Crystals of two elements compared by Debye temperature, estimated Vickers hardness and mean nearest-neighbour distance

What follows is a table of Debye temperature, estimated Vickers hardness and mean nearest-neighbour distance for 10 crystals of two elements, all of it calculated with PET-OMat-S in UPET.

```
crystal            elastic Debye temperature (K)  estimated Vickers hardness (GPa)  mean nearest-neighbour distance (Å)
GeSn (wurtzite)                           239.49                              4.05                               2.6899
SiGe9 (Imm2)                              348.57                              6.72                               2.4677
GaAs (Pa-3)                               302.91                              5.46                               2.4536
Si3Sn (Cmcm)                              405.23                              6.67                               2.4476
SiGe (Pmma)                               434.91                              7.88                               2.4056
Si9Ge (Cm)                                569.03                              8.87                               2.3699
Sn3N4 (P31c)                              373.69                              7.16                               2.0487
BP (zinc blende)                         1020.91                             22.56                               1.9684
SiC (zinc blende)                        1142.88                             28.01                               1.8949
SiC4 (R-3m)                              1464.99                             38.92                               1.6102
```

Of all the crystals in the table, SiC4 has the highest estimated Vickers hardness, 38.92 GPa. The lowest estimated Vickers hardness, 4.05 GPa, belongs to GeSn. Crystals with a higher estimated Vickers hardness mostly turn out to have a higher Debye temperature as well. SiGe9 and Si3Sn break the pattern. With 6.72 GPa, SiGe9 has the higher estimated Vickers hardness (against 6.67 GPa for Si3Sn), while its Debye temperature of 348.57 K is lower than the 405.23 K of Si3Sn. The 4 crystals that contain germanium average 6.88 GPa in estimated Vickers hardness. The remaining ones average 18.13 GPa.